Mean nearest-neighbour distance and density for a set of crystals of four elements

The table below lists the mean nearest-neighbour distance and density of 6 crystals of four elements, as calculated with r2SCAN+SOC in VASP 6.6.1. The mean atomic mass is not a result of the calculations but follows directly from the chemical formula.

<table>
<tr><th>crystal</th><th>mean nearest-neighbour distance (Å)</th><th>density (g/cm³)</th><th>mean atomic mass (u)</th></tr>
<tr><td>SnPb4Se2S3 (I4/mmm)</td><td>2.948</td><td>7.353</td><td>120.16</td></tr>
<tr><td>Sn3PbSe3S (P4/mmm)</td><td>2.993</td><td>6.420</td><td>104.04</td></tr>
<tr><td>Sn3PbSe2S2 (P4/mmm)</td><td>2.970</td><td>6.203</td><td>98.17</td></tr>
<tr><td>Sn3PbSeS3 (P4/mmm)</td><td>2.945</td><td>5.992</td><td>92.31</td></tr>
<tr><td>SrCaOsH6 (F-43m)</td><td>1.925</td><td>5.236</td><td>36.00</td></tr>
<tr><td>NaCSN (R3m)</td><td>1.633</td><td>1.738</td><td>20.27</td></tr>
</table>

The mean nearest-neighbour distance ranges from 1.633 Å for NaCSN to 2.993 Å for Sn3PbSe3S. The mean nearest-neighbour distance and the mean atomic mass are seen to rise together in most cases, so that crystals with a larger mean nearest-neighbour distance tend to show a higher mean atomic mass. If Sn3PbSe3S is compared with SnPb4Se2S3, the tendency is seen to be reversed. The mean nearest-neighbour distance of Sn3PbSe3S (2.993 Å) is larger than that of SnPb4Se2S3 (2.948 Å), whereas its mean atomic mass (104.04 u) is lower than that of SnPb4Se2S3 (120.16 u).